## Calculated band gaps of crystals of space group I-42d

Given below are band gaps of 8 crystals of space group I-42d, as calculated with LDA using CP2K. Prior to these calculations, all structures had been relaxed with PBEsol. No calculation was needed for the mean atomic mass, which follows directly from the formula.

| crystal | mean atomic mass (u) | band gap (eV) |
|---|---|---|
| InCuTe2 | 108.4 | 0.00 |
| InCuSe2 | 84.1 | 0.00 |
| MgSnAs2 | 73.2 | 0.46 |
| MgGeAs2 | 61.7 | 0.60 |
| MgSiAs2 | 50.6 | 1.38 |
| InAlN2 | 42.5 | 1.46 |
| Ge2SiN4 | 32.8 | 2.67 |
| MgSiP2 | 28.6 | 1.26 |

For the series MgSiAs2 1.38 eV, MgGeAs2 0.60 eV, MgSnAs2 0.46 eV, one element is replaced by the next heavier member of its group each time. The band gap falls at every step. A higher mean atomic mass mostly goes with a smaller band gap here. Against this trend, the band gap of InAlN2 (1.46 eV) is larger than that of MgSiP2 (1.26 eV), even though the mean atomic mass of InAlN2 (42.5 u) is higher than that of MgSiP2 (28.6 u). A mean band gap of 1.77 eV is found for the 3 crystals that contain silicon, against 0.50 eV for the rest.